## Calculated change in volume per atom and substitution energy, point defects in crystals that contain oxygen

Here we collect change in volume per atom and substitution energy of 14 point defects in crystals that contain oxygen, each value calculated with LDA using SIESTA.

| crystal | crystal structure | defect | change in volume (%) | substitution energy (eV) |
|---|---|---|---|---|
| TiSnO4 | Cmmm | Zr-doped, cell of 24 atoms | 2.76 | -0.9 |
| WO3 | Pmmn | Ta-doped, −1% biaxial strain in the (100) plane, cell of 32 atoms | 0.71 | -0.7 |
| Na3ClO | Pm-3m | Br-doped, cell of 40 atoms | 0.62 | 0.2 |
| Bi2BrClO2 | P4mm | Pb-doped, cell of 24 atoms | 0.40 | 1.3 |
| SnO2 | Cmmm | Sb-doped, +1% biaxial strain in the (110) plane, cell of 24 atoms | 0.62 | 1.5 |
| GeSn3O8 | Immm | Sb-doped, cell of 24 atoms | 1.81 | 1.6 |
| HfSnO4 | Pmn2_1 | Pb-doped, cell of 24 atoms | 1.93 | 2.7 |
| Mg4GeSnO8 | P3m1 | Zn-doped, cell of 28 atoms | -0.35 | 3.0 |
| Sr2HfSnO6 | I4/m | Pb-doped, cell of 40 atoms | 1.26 | 3.1 |
| CdSn5O6 | Pmm2 | N-doped, cell of 24 atoms | 1.30 | 3.2 |
| MgWO4 | P2/c | S-doped, cell of 24 atoms | 5.77 | 4.7 |
| MgO2 | Pa-3 | Pb-doped, cell of 48 atoms | 3.94 | 5.2 |
| Ba2AlSbO6 | Fm-3m | Zn-doped, cell of 40 atoms | 1.90 | 5.4 |
| BaMoO4 | I4_1/a | Na-doped, cell of 24 atoms | -4.04 | 6.1 |

The substitution energy and the change in volume per atom vary here without any clear connection. Averaged over the 3 crystals that contain magnesium, the change in volume per atom is 3.12 %, against 0.84 % for the rest.